For 10 point defects in crystals that contain germanium, we calculated the change in volume per atom, distance to the site's neighbours and maximum gap near the Fermi level with PBE, using VASP, and gathered the results in the table.

<table>
<tr><th>crystal</th><th>crystal structure</th><th>defect</th><th>change in volume (%)</th><th>mean distance to neighbours (Å)</th><th>max. gap near the Fermi level (eV)</th></tr>
<tr><td>Si5GeN8</td><td>R-3m</td><td>Sn-doped, cell of 28 atoms</td><td>4.7</td><td>2.081</td><td>1.8</td></tr>
<tr><td>GeO2</td><td>rutile</td><td>25% Ag</td><td>7.6</td><td>2.053</td><td>0.5</td></tr>
<tr><td>Ti2Pt2SiGe</td><td>P-4m2</td><td>P-doped, cell of 24 atoms</td><td>-0.7</td><td>2.558</td><td>0.9</td></tr>
<tr><td>Ge2SiN4</td><td>P2_1/m</td><td>Sb-doped, cell of 28 atoms</td><td>4.2</td><td>2.059</td><td>1.3</td></tr>
<tr><td>GeSn3O8</td><td>Immm</td><td>Ga-doped, cell of 24 atoms</td><td>-1.8</td><td>2.028</td><td>0.8</td></tr>
<tr><td>SiGeSnN4</td><td>Pm</td><td>Sb-doped, cell of 28 atoms</td><td>2.7</td><td>2.051</td><td>1.1</td></tr>
<tr><td>Si3GeSn2N8</td><td>C2</td><td>In-doped, cell of 28 atoms</td><td>4.7</td><td>2.117</td><td>1.2</td></tr>
<tr><td>Si3Ge3N8</td><td>P-6</td><td>Ce-doped, cell of 28 atoms</td><td>6.6</td><td>2.145</td><td>1.3</td></tr>
<tr><td>SiGe3O8</td><td>P2/m</td><td>16.7% Al</td><td>-0.5</td><td>1.900</td><td>2.4</td></tr>
<tr><td>Si3Ge</td><td>R3m</td><td>As-doped, cell of 28 atoms</td><td>-0.4</td><td>2.444</td><td>0.5</td></tr>
</table>

Whatever the distance to the site's neighbours, the maximum gap near the Fermi level seems to go its own way in this table. A similar distance to the site's neighbours does not guarantee a similar maximum gap near the Fermi level. GeO2 with 25% Ag and Sb-doped Ge2SiN4 are close in distance to the site's neighbours (2.053 Å and 2.059 Å) yet differ clearly in maximum gap near the Fermi level (0.5 eV and 1.3 eV).